This table summarizes work function and net spin moment per atom of 15 films that contain chromium, as computed at the PBE level with the unnamed plane-wave code.

| crystal | crystal structure | film | work function (eV) | net moment per atom (μB) |
|---|---|---|---|---|
| CrCoSi2(001) | P2_1 | 13.7 Å | 3.926 | 0.335 |
| Cr2Fe3Sb10(001) | – | 8 Å, Cr at the surface | 4.059 | 0.719 |
| NbCrP(001) | Pnma | 3.7 Å | 4.122 | 0.220 |
| MnCrAlSb(001) | P2_1 | 5.0 Å | 4.155 | 1.662 |
| CrSb2(101) | I4/mcm | 10.8 Å | 4.342 | 0.764 |
| Cr2Ni5Mo3Si5(110) | – | 10 Å, Cr at the surface | 4.533 | 0.625 |
| CrAs(010) | Pnma | 5.4 Å | 4.551 | 1.408 |
| CrNiTe2(11-20) | – | 8 Å, Te at the surface | 4.576 | 0.675 |
| Cr2NiTe4(001) | C2/m | 17.9 Å | 4.607 | 0.821 |
| Cr3Te4(001) | C2/m | 6.1 Å | 4.783 | 0.804 |
| CrNiTeSe(11-20) | – | 8 Å, Se at the surface | 4.788 | 0.682 |
| NaCr2S4(110) | P2/m | 6.0 Å | 4.818 | 0.714 |
| MnCr2Te6(001) | – | 8 Å, Cr at the surface | 4.860 | 0.804 |
| CrAgTe2(11-20) | R3m | 6.2 Å | 4.863 | 0.750 |
| Li2CrO3(010) | Cc | 12.7 Å | 4.864 | 0.333 |

Within this table, net spin moment per atom gives little indication of work function. Among all entries, Li2CrO3(010) has the largest work function at 4.864 eV, while CrCoSi2(001) has the smallest at 3.926 eV.